In the following table, 11 crystals of space group P4/mmm are compared by their density, mean nearest-neighbour distance, formation energy and minimum direct gap. These values come from calculations with r2SCAN in VASP 6.6.1.

```
crystal     density (g/cm³)  mean nearest-neighbour distance (Å)  formation energy (eV/atom)  minimum direct gap (eV)
LaSc2BiO6             6.661                               2.1903                      -2.961                      2.3
Cd2SO                 6.702                               2.5252                      -0.795                      1.5
MgScNO                3.886                               2.1851                      -2.544                      1.3
K2TaVO6               5.656                               2.0789                      -2.629                      0.9
WMoO6                 5.682                               1.8988                      -2.142                      0.6
ZrGe2SnO6             5.579                               2.1819                      -1.656                      1.9
YScAl2N4              4.559                               2.1399                      -1.418                      0.9
LaLuSc2O6             6.405                               2.1629                      -3.458                      3.2
CsKF2                 3.676                               2.8668                      -2.846                      5.9
BaTi2PbO6             7.153                               2.1359                      -3.007                      2.3
Sr3Hf2SnO9            7.131                               2.2081                      -3.312                      4.1
```

As a rough trend, the formation energy is lower for crystals whose minimum direct gap is larger. Cd2SO and WMoO6 go against this tendency. Cd2SO has the larger minimum direct gap of the two (1.5 eV against 0.6 eV), but its formation energy (-0.795 eV/atom) is higher than that of WMoO6 (-2.142 eV/atom). The formation energy ranges from -3.458 eV/atom for LaLuSc2O6 up to -0.795 eV/atom for Cd2SO.